**Table of layer spacing, maximum atomic spin moment and energy above the bulk for sheets that contain chromium**

For 7 sheets that contain chromium, I calculated the layer spacing, maximum atomic spin moment and energy above the bulk with rev-vdW-DF2 in VASP 6.6.1, and the results are in the table below.

\begin{tabular}{lrrrr}
\hline
crystal & form & layer spacing (Å) & max. spin moment of an atom (μB) & energy above the bulk (J/m²) \\
\hline
CrPI & 2 layers & 6.14 & 2.4 & 0.44 \\
Cr2TeSe & 3 layers & 6.42 & 0.4 & 0.42 \\
Cr2TeSe2 & 3 layers & 9.09 & 3.0 & 0.40 \\
CrSbS3 & 3 layers & 9.14 & 2.9 & 0.33 \\
CrGaS2Br2 & 2 layers & 8.01 & 2.8 & 0.24 \\
CrBiS2Br2 & 2 layers & 8.36 & 3.0 & 0.23 \\
Cr2Cl3F3 & 2 layers & 5.21 & 2.8 & 0.23 \\
\hline
\end{tabular}

Looking at layer spacing, CrSbS3 comes out highest at 9.14 Å and Cr2Cl3F3 lowest at 5.21 Å. There is a tendency for a larger maximum atomic spin moment to come with a larger layer spacing.

Cr2Cl3F3 and Cr2TeSe go the other way. The maximum atomic spin moment is 2.8 μB for Cr2Cl3F3 and 0.4 μB for Cr2TeSe, so larger for Cr2Cl3F3, but the layer spacing of Cr2Cl3F3 is smaller, 5.21 Å against 6.42 Å. A mean layer spacing of 8.50 Å holds for the 3 crystals that contain sulfur, compared with 6.71 Å for the others.